Computed density of states near the Fermi level and work function across single layers that contain selenium

Below are 13 single layers that contain selenium with their density of states near the Fermi level and work function, each calculated in CP2K using rev-vdW-DF2.

| crystal | DOS within 0.2 eV of the Fermi level (states/eV per atom) | work function (eV) |
|---|---|---|
| TaMoSe4 | 0.579 | 5.59 |
| MoSnSe2S2 | 0.576 | 5.50 |
| HfTaSe4 | 0.362 | 4.91 |
| TaSe2 | 0.813 | 5.54 |
| PtSe | 0.652 | 5.02 |
| Cd2TeSe | 0.209 | 5.03 |
| TaNbSe2S2 | 0.709 | 5.94 |
| ZrSnSe2S2 | 0.177 | 6.30 |
| ReWSe4 | 0.385 | 4.36 |
| TiSnSe2S2 | 0.234 | 6.05 |
| Nb2PdSe6 | 0.211 | 5.32 |
| NbSe2 | 0.923 | 5.73 |
| TiReSe4 | 0.408 | 5.33 |

Sorted by work function, the crystals show no clear pattern in density of states near the Fermi level. The density of states near the Fermi level ranges from 0.177 states/eV per atom for ZrSnSe2S2 to 0.923 states/eV per atom for NbSe2. The work function hardly separates PtSe (5.02 eV) from Cd2TeSe (5.03 eV), yet the density of states near the Fermi level does: 0.652 states/eV per atom for the first, 0.209 states/eV per atom for the second.